### Maximum zone-centre phonon frequency without LO shift, minimum optical phonon frequency and formation energy of crystals of space group P-6m2

The following table contains calculated maximum zone-centre phonon frequency without LO shift, minimum optical phonon frequency and formation energy for 19 crystals of space group P-6m2. The calculations used r2SCAN as implemented in the unnamed code.

| crystal | max. phonon at Γ, no LO shift (cm⁻¹) | min. optical phonon at Γ (cm⁻¹) | formation energy (eV/atom) |
|---|---|---|---|
| TaW2C3 | 716.89 | 122.73 | -0.26 |
| HfMo3N4 | 633.72 | 80.64 | -0.60 |
| NbAlMoC | 633.72 | 82.27 | -0.41 |
| RuMo3N4 | 602.58 | -219.10 | -0.14 |
| NbAlC2 | 597.83 | 234.11 | 0.03 |
| Mo2BAs | 596.09 | 201.37 | -0.17 |
| CaZnO2 | 534.83 | -143.16 | -2.21 |
| SiGe3 | 464.19 | 55.20 | 0.03 |
| Nb4Se3S | 369.95 | 93.94 | -0.81 |
| Y2Sc2Si3 | 357.84 | 44.91 | -0.47 |
| Mg2BrCl3 | 340.58 | 53.79 | -1.86 |
| NbCo6W | 311.70 | 121.33 | 0.04 |
| TiNbCo6 | 310.10 | 142.93 | -0.03 |
| Ge3Sn | 278.69 | 39.07 | 0.07 |
| NbRuGe | 268.24 | 117.97 | -0.42 |
| TaAlW | 250.11 | -184.56 | 0.19 |
| Na6BiSb | 198.67 | 43.26 | -0.54 |
| RbSn2AsBr2 | 158.87 | 38.87 | -0.82 |
| InAu2Sb | 156.50 | 51.86 | -0.17 |

TaAlW has the highest formation energy in the table, 0.19 eV/atom. The lowest value, -2.21 eV/atom, belongs to CaZnO2. No clear relation between the minimum optical phonon frequency and the formation energy is apparent in the table. Imaginary phonon frequencies are listed in the table as negative numbers. Their presence shows that the structure, as given, is not stable.